Calculations with PET-MAD-S 1.6+D3(BJ) in UPET supply the volume per atom, formation energy and density of 15 crystals that contain sulfur, which the following table sets side by side. Unlike the other columns, the mean atomic mass needs no calculation beyond the formula itself.

<table>
<tr><th>crystal</th><th>structure</th><th>volume per atom (Å³)</th><th>formation energy (eV/atom)</th><th>mean atomic mass (u)</th><th>density (g/cm³)</th></tr>
<tr><td>Y2CdS4</td><td>spinel</td><td>25.07</td><td>-2.0487</td><td>59.78</td><td>4.0</td></tr>
<tr><td>ZrHf3Se3S5</td><td>Pm</td><td>23.54</td><td>-1.7668</td><td>85.33</td><td>6.0</td></tr>
<tr><td>ZrS2</td><td>P4_2/nmc</td><td>20.79</td><td>-1.6668</td><td>51.78</td><td>4.1</td></tr>
<tr><td>NbS2Cl2</td><td>C2/m</td><td>21.48</td><td>-1.3211</td><td>45.59</td><td>3.5</td></tr>
<tr><td>Mo4TeSe2S5</td><td>Pm</td><td>19.47</td><td>-0.8713</td><td>69.14</td><td>5.9</td></tr>
<tr><td>In2S3</td><td>R-3c</td><td>21.94</td><td>-0.8393</td><td>65.16</td><td>4.9</td></tr>
<tr><td>ScAg2AsS4</td><td>P2/m</td><td>18.97</td><td>-0.8243</td><td>57.98</td><td>5.1</td></tr>
<tr><td>In4SeS3</td><td>Pm</td><td>24.54</td><td>-0.7336</td><td>79.30</td><td>5.4</td></tr>
<tr><td>Al8Te3Se3S2</td><td>Pm</td><td>26.58</td><td>-0.6991</td><td>56.23</td><td>3.5</td></tr>
<tr><td>In8Te2Se3S3</td><td>Pm</td><td>29.76</td><td>-0.6359</td><td>94.18</td><td>5.3</td></tr>
<tr><td>Cd3Hg2SeS4</td><td>I-4m2</td><td>25.95</td><td>-0.6105</td><td>94.56</td><td>6.1</td></tr>
<tr><td>VBS4</td><td>I-4</td><td>20.07</td><td>-0.5932</td><td>31.67</td><td>2.6</td></tr>
<tr><td>Sn2Se3S</td><td>Pm</td><td>25.29</td><td>-0.4703</td><td>84.40</td><td>5.5</td></tr>
<tr><td>MoSnS4</td><td>I-4</td><td>27.49</td><td>-0.4121</td><td>57.15</td><td>3.5</td></tr>
<tr><td>Sb4Se3S3</td><td>C2/m</td><td>25.69</td><td>-0.2925</td><td>82.01</td><td>5.3</td></tr>
</table>

Cd3Hg2SeS4 has the highest density in the table, 6.1 g/cm³, while VBS4 has the lowest, 2.6 g/cm³. Crystals with a higher mean atomic mass mostly have a higher density as well. The trend does not hold for In8Te2Se3S3 and Mo4TeSe2S5. The mean atomic mass of In8Te2Se3S3 (94.18 u) exceeds that of Mo4TeSe2S5 (69.14 u), while the density of In8Te2Se3S3 (5.3 g/cm³) is lower than the 5.9 g/cm³ of Mo4TeSe2S5. In8Te2Se3S3 has the heavier atoms, yet it is the less dense of the two. The reason is that its atoms take up more room, with a volume per atom of 29.76 Å³ against 19.47 Å³ for Mo4TeSe2S5, and density is mean atomic mass divided by volume per atom. ScAg2AsS4 and MoSnS4 have nearly the same mean atomic mass, 57.98 u and 57.15 u, but clearly different densities, 5.1 g/cm³ and 3.5 g/cm³.